### Calculated density of states near the Fermi level and Fermi velocity for crystals of two elements

The table lists density of states near the Fermi level and Fermi velocity for 9 crystals of two elements, calculated at the WC level with FLEUR MaX-R8.1. All crystal structures are those relaxed with r2SCAN before the present runs. Unlike the other columns, the mean atomic mass follows directly from the formula.

```json
[
  {"crystal": "PtBi2 (CdI2 type)", "DOS within 0.2 eV of the Fermi level (states/eV per atom)": 0.61, "mean Fermi velocity (×10⁵ m/s)": 8.253, "mean atomic mass (u)": 204.3},
  {"crystal": "PtIr (Cmmm)", "DOS within 0.2 eV of the Fermi level (states/eV per atom)": 1.22, "mean Fermi velocity (×10⁵ m/s)": 5.461, "mean atomic mass (u)": 193.7},
  {"crystal": "PtW (Pmma)", "DOS within 0.2 eV of the Fermi level (states/eV per atom)": 0.66, "mean Fermi velocity (×10⁵ m/s)": 3.964, "mean atomic mass (u)": 189.5},
  {"crystal": "NbAu3 (P4/mmm)", "DOS within 0.2 eV of the Fermi level (states/eV per atom)": 0.57, "mean Fermi velocity (×10⁵ m/s)": 6.018, "mean atomic mass (u)": 171.0},
  {"crystal": "HfN (rock salt)", "DOS within 0.2 eV of the Fermi level (states/eV per atom)": 0.30, "mean Fermi velocity (×10⁵ m/s)": 10.959, "mean atomic mass (u)": 96.2},
  {"crystal": "GaSe (rock salt)", "DOS within 0.2 eV of the Fermi level (states/eV per atom)": 0.41, "mean Fermi velocity (×10⁵ m/s)": 9.953, "mean atomic mass (u)": 74.3},
  {"crystal": "Al3Pt (Cu3Au type)", "DOS within 0.2 eV of the Fermi level (states/eV per atom)": 0.44, "mean Fermi velocity (×10⁵ m/s)": 6.778, "mean atomic mass (u)": 69.0},
  {"crystal": "ZrP (rock salt)", "DOS within 0.2 eV of the Fermi level (states/eV per atom)": 0.47, "mean Fermi velocity (×10⁵ m/s)": 7.790, "mean atomic mass (u)": 61.1},
  {"crystal": "GaS (rock salt)", "DOS within 0.2 eV of the Fermi level (states/eV per atom)": 0.42, "mean Fermi velocity (×10⁵ m/s)": 8.641, "mean atomic mass (u)": 50.9}
]
```

A higher density of states near the Fermi level generally goes with a lower Fermi velocity across these crystals. Compare PtBi2 with Al3Pt: the density of states near the Fermi level is 0.61 states/eV per atom against 0.44 states/eV per atom, while the Fermi velocity is 8.253 ×10⁵ m/s against 6.778 ×10⁵ m/s, so the Fermi velocity of PtBi2 is higher despite its higher density of states near the Fermi level. The mean Fermi velocity is 6.114 ×10⁵ m/s for the 4 crystals that contain platinum and 8.672 ×10⁵ m/s for all others.